### Effective electron mass and band gap of crystals that contain oxygen

The table below lists the effective electron mass and band gap of 16 crystals that contain oxygen, calculated with PBE+U in SIESTA 5.4.2. These calculations do not establish that each of the crystals can be prepared, and some have so far been described only on paper.

```
crystal	electron mass (mₑ)	band gap (eV)
LuV2BiO8 (I-4)	2.7	2.58
VCdAsO6 (P-1)	2.2	1.58
TiO2 (Fd-3m)	1.1	3.47
BaHf2PbO6 (Pmm2)	0.9	3.33
VCdBiO6 (P-1)	0.9	0.45
La2YCu3O6 (C2/m)	0.8	2.92
Ba3HfTi2O9 (P4/mmm)	0.7	1.99
SrCaTi2O6 (Pmm2)	0.7	2.19
SrCaHf2O6 (Imm2)	0.7	4.06
CuPb2BrO2 (R-3m)	0.6	1.89
BaSrZr2O6 (Amm2)	0.5	3.12
TiSnPb2O6 (Amm2)	0.5	1.66
SrCaZr2O6 (P4/mmm)	0.5	3.22
Ba3HfO5 (I4/mcm)	0.4	2.65
ZrGeO4 (Cmmm)	0.3	1.03
HfTiPb2O6 (Fm-3m)	0.3	2.53
```

Of all crystals listed, SrCaHf2O6 shows the largest band gap (4.06 eV). At the other end of the range stands VCdBiO6, with 0.45 eV. Within this set, the band gap shows no evident dependence on the effective electron mass. For the rest of the table the mean band gap is 2.62 eV, whereas for the 3 crystals that contain vanadium it is 1.54 eV.